### Distance to the site's neighbours, change in volume per atom and maximum gap near the Fermi level of point defects in crystals that contain iodine

We calculate the distance to the site's neighbours, change in volume per atom and maximum gap near the Fermi level of 10 point defects in crystals that contain iodine. We use PBE and run the calculations in the unnamed code. The table below shows the results.

```
crystal      crystal structure                                                             defect  mean distance to neighbours (Å)  change in volume (%)  max. gap near the Fermi level (eV)
Cs3La3Si2I4                 Cc                                         Ba-doped, cell of 24 atoms                             3.28                  3.02                               0.545
InCuPI              I2_12_12_1                                                           12.5% Zn                             2.35                  1.15                               0.271
AgBiAsI                    R3m                                                              25% S                             3.05                  0.73                               0.415
Cs2SnI3Br3                Fmm2                                         Se-doped, cell of 36 atoms                             2.56                  0.57                               0.359
MgCdPI                    P3m1  S-doped, −1% biaxial strain in the (0001) plane, cell of 36 atoms                             2.54                  0.36                               0.446
Cs2SnI6                  Fm-3m                                         Cl-doped, cell of 36 atoms                             2.50                 -0.85                               2.193
TlI                     I4/mmm  Zn-doped, +1% biaxial strain in the (001) plane, cell of 32 atoms                             3.48                 -1.03                               1.287
CsCu2I3                   Cmcm                                         Se-doped, cell of 24 atoms                             2.29                 -1.18                               1.915
BaIF                    P4/nmm                                         Br-doped, cell of 24 atoms                             4.00                 -1.62                               4.100
AgI                      I-4m2   S-doped, +3% biaxial strain in the (001) plane, cell of 32 atoms                             2.45                 -2.86                               1.176
```

The maximum gap near the Fermi level ranges from 0.271 eV for InCuPI with 12.5% Zn to 4.100 eV for Br-doped BaIF. The change in volume per atom and the maximum gap near the Fermi level tend to move in opposite directions. A larger change in volume per atom usually goes with a smaller maximum gap near the Fermi level. An exception is Ba-doped Cs3La3Si2I4 against Se-doped Cs2SnI3Br3. Its change in volume per atom is larger (3.02 % against 0.57 %), yet its maximum gap near the Fermi level is larger (0.545 eV against 0.359 eV).